## Computed values of degree of spin polarisation near the Fermi level and density of states near the Fermi level for crystals that contain nickel

Values of degree of spin polarisation near the Fermi level and density of states near the Fermi level are given for 13 crystals that contain nickel. All were obtained from LDA (VWN) calculations performed with FLEUR. The crystal structures were relaxed beforehand with PBE, a different method from the one used for these values.

```
crystal	structure	degree of spin polarisation (%)	DOS within 0.2 eV of the Fermi level (states/eV per atom)
MnNi3	Cu3Au type	11.6	1.26
MnFeNiPt	Pmmm	21.7	1.25
MnFeNi2	Pmmm	27.1	1.12
MnGaNi2	Heusler	31.9	0.71
FeNiGe	P6_3/mmc	53.9	1.11
FeNi3	Cu3Au type	60.0	0.79
Ni2Pt	I4/mmm	65.8	1.74
FeNi6Pt	Pmm2	70.8	1.33
Ni5Pt	P2/m	73.0	1.77
Ni3Pd	P4/mmm	76.7	1.83
NiSnPF	P4/mmm	77.7	1.14
Co3NiPt4	Im-3m	79.0	1.93
Ni5Pd	P-6m2	81.4	2.10
```

The density of states near the Fermi level is highest for Ni5Pd, at 2.10 states/eV per atom, and lowest for MnGaNi2, at 0.71 states/eV per atom. Crystals with a higher density of states near the Fermi level generally have a higher degree of spin polarisation near the Fermi level as well.

Contrary to this tendency, the degree of spin polarisation near the Fermi level of MnNi3 (11.6 %) is lower than that of FeNi3 (60.0 %), even though the density of states near the Fermi level of MnNi3 (1.26 states/eV per atom) is higher than that of FeNi3 (0.79 states/eV per atom). Another exception concerns Ni2Pt and NiSnPF. The density of states near the Fermi level of Ni2Pt, 1.74 states/eV per atom, is higher than that of NiSnPF, 1.14 states/eV per atom, yet the degree of spin polarisation near the Fermi level of Ni2Pt, 65.8 %, is lower than that of NiSnPF, 77.7 %.